Below are 10 crystals of two elements with their minimum direct gap, density and volume per atom, as calculated in the unnamed code with r2SCAN+SOC.

| crystal | minimum direct gap (eV) | density (g/cm³) | volume per atom (Å³) |
|---|---|---|---|
| GeO2 (Pbca) | 2.941 | 6.00 | 9.658 |
| TiO2 (P4_2/nmc) | 2.968 | 4.49 | 9.836 |
| TiO2 (Pbca) | 2.738 | 4.12 | 10.722 |
| SrO2 (I4/mmm) | 3.471 | 4.76 | 13.923 |
| Y2O3 (R3m) | 3.616 | 4.94 | 15.183 |
| PbF2 (Pnma) | 4.627 | 8.47 | 16.018 |
| YN (P6_3/mmc) | 1.368 | 4.98 | 17.145 |
| Li2Se (antifluorite) | 3.977 | 2.88 | 17.869 |
| LaN (wurtzite) | 1.750 | 5.79 | 21.910 |
| PbCl2 (Pnma) | 3.702 | 5.74 | 26.812 |

Sorting by density does not bring the volume per atom into any recognisable order. The density follows from two numbers: the mean atomic mass and the volume per atom. Divide the first (in u) by the second (in Å³) and multiply by 1.6605 to get g/cm³. In terms of density, Li2Se sits at the low end with 2.88 g/cm³ and PbF2 at the high end with 8.47 g/cm³.